The table lists the band gap and volume per atom of 9 crystals that contain tin. All values were calculated with PBE in Quantum ESPRESSO 7.5.

| crystal | band gap (eV) | volume per atom (Å³) |
|---|---|---|
| CsRbSnCl6 (F-43m) | 2.5 | 32.9 |
| Mg3SnO (Pm-3m) | 0.0 | 16.9 |
| Cd2SnS3 (P2_1/m) | 0.2 | 22.1 |
| Sn2TeSe (R-3m) | 0.0 | 30.1 |
| ZnSn2O5 (Cmcm) | 0.9 | 13.6 |
| Mg2SnO4 (spinel) | 2.0 | 11.7 |
| SnO2 (P6_222) | 1.8 | 23.2 |
| MgZn3SnO6 (R3m) | 0.2 | 12.3 |
| SrSnO3 (Imma) | 1.6 | 13.8 |

The band gap and the volume per atom show no clear relation in this table. Measured band gaps are usually larger than those calculated with PBE. Volumes from PBE tend to be a little too large, which makes the densities a little too low.